The density and mean nearest-neighbour distance given here for 11 crystals that contain iridium come from vdW-DF-cx calculations in SIESTA 5.4.2. The mean atomic mass is not calculated but follows from the formula.

| crystal | structure | density (g/cm³) | mean atomic mass (u) | mean nearest-neighbour distance (Å) |
|---|---|---|---|---|
| LaIr3 | R-3m | 16.24 | 178.89 | 2.7462 |
| IrPb | NiAs type | 15.63 | 199.71 | 2.7911 |
| GaIr | CsCl type | 15.39 | 130.97 | 2.6378 |
| Cu2Ir | P-3m1 | 14.00 | 106.44 | 2.5484 |
| Co2AgIr | P4/mmm | 13.24 | 104.49 | 2.6116 |
| LiIr | WC type | 12.47 | 99.58 | 2.6492 |
| NiIrMo6 | Pm-3 | 11.61 | 103.33 | 2.5053 |
| AlIrBi2O6 | P4/mmm | 10.39 | 73.32 | 2.0786 |
| Al3NiIrRu | P3m1 | 9.22 | 72.15 | 2.5352 |
| Ti2AlCo2Ir | Amm2 | 9.01 | 72.13 | 2.5349 |
| KLaIrO4 | I4mm | 7.49 | 62.03 | 2.1159 |

The density ranges from 7.49 g/cm³ for KLaIrO4 to 16.24 g/cm³ for LaIr3. As a rule, the density is higher where the mean atomic mass is higher.

Against this, IrPb has a higher mean atomic mass than LaIr3 (199.71 u against 178.89 u) but a lower density (15.63 g/cm³ against 16.24 g/cm³). Although its atoms are heavier, IrPb is the less dense of the two because they take up more room: 21.215 Å³ per atom against 18.286 Å³ for LaIr3.